The lattice parameter a and density of 11 crystals with the bcc structure were calculated with PBEsol, using VASP, and are given in the table.

| crystal | a (Å) | density (g/cm³) |
|---|---|---|
| Al | 3.2133 | 2.7 |
| Si | 3.0573 | 3.3 |
| Gd | 3.9496 | 8.5 |
| Cd | 3.4956 | 8.7 |
| Co | 2.7612 | 9.3 |
| Ni | 2.7540 | 9.3 |
| Ce | 3.6425 | 9.6 |
| Bi | 3.9124 | 11.6 |
| Ru | 3.0175 | 12.2 |
| Rh | 3.0297 | 12.3 |
| Pt | 3.1191 | 21.4 |

Lattice parameter a and density are not clearly related here. Of all entries, Gd has the largest lattice parameter a, 3.9496 Å, and Ni the smallest lattice parameter a, 2.7540 Å. With lattice parameter a at 3.0573 Å for Si and 3.0175 Å for Ru, density still separates them: 3.3 g/cm³ and 12.2 g/cm³.